## Calculated longitudinal speed of sound, mean nearest-neighbour distance and elastic constant C12 of crystals that contain antimony

Calculated values of longitudinal speed of sound, mean nearest-neighbour distance and elastic constant C12 for 11 crystals that contain antimony are collected in the table. All calculations used PBEsol and were run in the unnamed code.

```
crystal             longitudinal speed of sound (km/s)  mean nearest-neighbour distance (Å)  C12 (GPa)
Mn2Sb2O7 (Fd-3m)                                   7.0                                 1.97        134
Ga2BSbAs2 (P3m1)                                   5.2                                 2.29         42
Ga7Sb3As4 (R3m)                                    4.4                                 2.50         38
Ga4GeSb2Se (I-42m)                                 4.2                                 2.51         40
Al2InSbAs2 (P3m1)                                  4.5                                 2.54         37
In3SbP2 (I-4m2)                                    4.2                                 2.61         29
GaIn5SbAs5 (P3m1)                                  4.0                                 2.61         39
AlGa4Sb5 (I-4m2)                                   4.2                                 2.65         20
ScIrSb (P-62m)                                     4.7                                 2.72        129
LaPdSb2 (P4/nmm)                                   3.7                                 2.96         55
LaSb (rock salt)                                   3.9                                 3.23         14
```

Crystals with a higher longitudinal speed of sound tend to have a smaller mean nearest-neighbour distance. The trend does not hold for ScIrSb relative to Ga4GeSb2Se. The longitudinal speed of sound is higher for ScIrSb (4.7 km/s) than for Ga4GeSb2Se (4.2 km/s), while the mean nearest-neighbour distance is larger for ScIrSb (2.72 Å) than for Ga4GeSb2Se (2.51 Å). LaSb has the largest mean nearest-neighbour distance in the table, at 3.23 Å, and Mn2Sb2O7 the smallest, at 1.97 Å.

Calculations of this kind do not show whether all of these crystals can be made, and some of them exist only on paper.